**Values of density of states near the Fermi level, work function and net spin moment per atom across films that contain cobalt**

Using SIESTA at the optB88-vdW level, we calculated the density of states near the Fermi level, work function and net spin moment per atom of 6 films that contain cobalt. The table summarizes the results. The structures used here were obtained from an earlier relaxation with LDA.

| crystal | crystal structure | film | DOS within 0.2 eV of the Fermi level (states/eV per atom) | work function (eV) | net moment per atom (μB) |
|---|---|---|---|---|---|
| Co2NiPt3(11-20) | – | 8 Å, Ni at the surface | 1.39 | 4.79 | 0.934 |
| CoPt(11-20) | – | 8 Å, Co at the surface | 1.26 | 4.77 | 1.117 |
| CoRh(100) | Pmmn | 7.8 Å | 1.72 | 4.41 | 1.049 |
| FeCo2Pt3(11-20) | – | 8 Å, Fe at the surface | 1.13 | 4.68 | 1.290 |
| CoAg(11-20) | WC type | 7.9 Å | 0.98 | 4.21 | 0.787 |
| Co2Pt3Ir(11-20) | – | 8 Å, Ir at the surface | 1.39 | 5.01 | 0.820 |

The net spin moment per atom spans from 0.787 μB for CoAg(11-20) to 1.290 μB for FeCo2Pt3(11-20). Knowing the density of states near the Fermi level of a crystal in this table says little about its net spin moment per atom.